The table below gives the maximum atomic spin moment and distance to the site's neighbours of 7 point defects in crystals that contain potassium. All values were obtained from PBE calculations carried out in SIESTA.

| crystal | crystal structure | defect | max. spin moment of an atom (μB) | mean distance to neighbours (Å) |
|---|---|---|---|---|
| K2Te | Immm | Sb-doped, +1% biaxial strain in the (110) plane, cell of 24 atoms | 0.7 | 3.619 |
| K5Br2Cl3 | C2/m | 16.7% S | 0.9 | 3.259 |
| KMnP | P4/nmm | 12.5% Rb, −1.5% biaxial strain in the (001) plane | 1.9 | 3.349 |
| K6BrCl5 | C2/m | 20% S | 0.9 | 3.258 |
| KSrCO3F | Amm2 | Bi-doped, +2% biaxial strain in the (11-20) plane, cell of 28 atoms | 0.6 | 2.652 |
| KMgF3 | cubic perovskite | 12.5% Bi | 0.4 | 2.310 |
| K2CaC2O6 | R-3m | 25% Sr | 0.2 | 2.752 |

- At 3.619 Å, the distance to the site's neighbours of Sb-doped K2Te is the largest in the set. The smallest value, 2.310 Å, belongs to KMgF3 with 12.5% Bi.
- Crystals with a larger distance to the site's neighbours generally have a larger maximum atomic spin moment as well.
- This tendency is not without exceptions. Sb-doped K2Te has a larger distance to the site's neighbours than K5Br2Cl3 with 16.7% S (3.619 Å against 3.259 Å), yet its maximum atomic spin moment is smaller (0.7 μB against 0.9 μB).